Data for point defects in crystals that contain oxygen: gap between filled and empty levels and maximum atomic spin moment

I used the unnamed code with HISS to calculate the gap between filled and empty levels and maximum atomic spin moment of 10 point defects in crystals that contain oxygen. The table collects the results. The structures used here were relaxed beforehand with r2SCAN.

```
crystal,crystal structure,defect,gap between filled and empty levels (eV),max. spin moment of an atom (μB)
CaCl2O4,–,"Ca vacancy, sheet, cell of 27 atoms",0.0,0.08
Ba2ZrO4,I4/mmm,"V-doped, cell of 35 atoms",4.5,0.86
TiO2,rutile,3.12% Br,0.8,0.62
SiO2,P3_221,"Fe-doped, cell of 27 atoms",2.8,3.31
Ta2O5,Cmmm,"C-doped, cell of 28 atoms",2.9,1.13
GeO2,Pbcn,"V-doped, cell of 24 atoms",4.0,0.85
Ba2LaRuO6,P-1,"Mn-doped, cell of 40 atoms",0.8,2.88
LiRuBi2O6,P2_1/c,"Li vacancy, cell of 39 atoms",0.0,1.86
CoMoTeO6,–,"Mo vacancy, sheet, cell of 35 atoms",3.9,2.74
PbTiO3,P4mm,"Re-doped, cell of 40 atoms",1.4,1.66
```

I see no clear relation between the gap between filled and empty levels and the maximum atomic spin moment in this table.